The table lists the minimum direct gaps of 7 crystals that contain beryllium, as calculated with HSE06@PBE in GPAW. Structural relaxation had been carried out separately, with PBE, prior to these calculations. Unlike the other columns, the mean atomic mass follows from the formula alone.

| crystal | structure | minimum direct gap (eV) | mean atomic mass (u) |
|---|---|---|---|
| LaBe2N2Cl | P-6m2 | 3.2 | 37 |
| MgBeSe4 | P2_1/c | 2.2 | 58 |
| Be3HgS4 | P3m1 | 2.0 | 44 |
| BeSe | P4_2/mnm | 4.3 | 44 |
| MgBeO2 | P3m1 | 6.1 | 16 |
| LiBeBi | P4/nmm | 0.9 | 75 |
| YBe2N2Cl | P-6m2 | 3.0 | 28 |

In general, the mean atomic mass is lower where the minimum direct gap is larger. An exception is seen for BeSe and YBe2N2Cl: BeSe has the larger minimum direct gap of the two (4.3 eV against 3.0 eV), yet its mean atomic mass is higher (44 u against 28 u). The largest minimum direct gap in the table is found for MgBeO2 (6.1 eV), the smallest for LiBeBi (0.9 eV).